For 11 silicon vacancies, density of states near the Fermi level and defect formation energy were calculated with PBE using VASP. The results are tabulated below.

| crystal | crystal structure | defect | DOS within 0.4 eV of the Fermi level (states/eV per atom) | defect formation energy (eV) |
|---|---|---|---|---|
| TaSiC2 | P3m1 | Si vacancy (site 2 of 2), +1.5% biaxial strain in the (0001) plane, cell of 31 atoms | 0.294 | 5.12 |
| Si5GeC2 | Pmm2 | Si vacancy (site 5 of 5), cell of 31 atoms | 0.177 | 2.79 |
| Pt2Si | I4/mmm | Si vacancy, cell of 23 atoms | 0.313 | 2.56 |
| W3MoSi8 | Immm | Si vacancy (site 2 of 3), cell of 35 atoms | 0.296 | 2.52 |
| W3Si5Ge | Cm | Si vacancy (site 3 of 5), cell of 26 atoms | 0.328 | 2.40 |
| TaSiAs | P4/nmm | Si vacancy, cell of 23 atoms | 0.328 | 2.03 |
| TiCoNiSi6 | P3m1 | Si vacancy (next to 3 Co, 1 Ni and 6 Si), cell of 35 atoms | 0.358 | 1.88 |
| CoNi4Si10 | Immm | Si vacancy (next to 1 Co and 3 Ni), cell of 29 atoms | 0.253 | 1.24 |
| TiNbSi4 | Amm2 | Si vacancy (site 2 of 4), cell of 29 atoms | 0.339 | -0.19 |
| Si4GeSn2C5 | P3m1 | Si vacancy (site 1 of 4), cell of 35 atoms | 0.116 | -1.21 |
| Si5Ge2SnC4 | P3m1 | Si vacancy (site 3 of 5), cell of 35 atoms | 0.118 | -1.62 |

There is no evident relation between the density of states near the Fermi level and the defect formation energy among the crystals listed. Of the crystals listed, the Si vacancy in TaSiC2 has the highest defect formation energy (5.12 eV) and the Si vacancy in Si5Ge2SnC4 the lowest defect formation energy (-1.62 eV).

The defects are neutral, and their energies are for atoms exchanged with the pure elements.